What follows are 14 crystals that contain copper with their volume per atom, electron–phonon coupling constant, density and c-axis phonon-limited resistivity at 300 K. Every value comes from our own r2SCAN calculations in the unnamed code.

| crystal | structure | volume per atom (Å³) | electron–phonon coupling λ | density (g/cm³) | c-axis phonon-limited resistivity at 300 K (μΩ cm) |
|---|---|---|---|---|---|
| NiCu3 | I4/mmm | 11.127 | 0.083 | 9.303 | 2 |
| Cu3Au | I4/mmm | 13.040 | 0.155 | 12.339 | 2 |
| TaAl2Cu | P4/mmm | 14.671 | 0.161 | 8.445 | 7 |
| In3NiCu | P3m1 | 18.246 | 0.185 | 8.495 | 9 |
| TiCuMo | P4/nmm | 14.479 | 0.261 | 7.927 | 20 |
| CuPt2 | CdI2 type | 14.197 | 0.292 | 17.689 | 8 |
| Cu4Mo | I4/m | 12.394 | 0.327 | 9.382 | 32 |
| In2Cu2Au | P3m1 | 17.825 | 0.329 | 10.316 | 12 |
| Cu2Ir | CdI2 type | 12.657 | 0.334 | 13.964 | 8 |
| Cu2Si | P-62m | 12.042 | 0.334 | 7.133 | 18 |
| CuRu3 | P-6m2 | 13.218 | 0.390 | 11.518 | 14 |
| TiCu2 | P6/mmm | 12.985 | 0.529 | 7.458 | 16 |
| CuIr3 | P-6m2 | 13.731 | 0.531 | 19.355 | 23 |
| TiTaCu | P4/nmm | 15.471 | 0.666 | 10.460 | 63 |

The c-axis phonon-limited resistivity at 300 K and the electron–phonon coupling constant mostly rise together here, with a few crystals out of step. An exception to watch for is TiCuMo. Its c-axis phonon-limited resistivity at 300 K of 20 μΩ cm is above the 8 μΩ cm of Cu2Ir, and still its electron–phonon coupling constant (0.261) is smaller than that of Cu2Ir (0.334). A further exception comes from comparing Cu4Mo with CuRu3. For c-axis phonon-limited resistivity at 300 K, Cu4Mo reaches 32 μΩ cm and CuRu3 reaches 14 μΩ cm, so the c-axis phonon-limited resistivity at 300 K of Cu4Mo is higher. Even so, the electron–phonon coupling constant of Cu4Mo (0.327) is smaller than that of CuRu3 (0.390). The largest electron–phonon coupling constant belongs to TiTaCu, with 0.666, and the smallest electron–phonon coupling constant to NiCu3, with 0.083.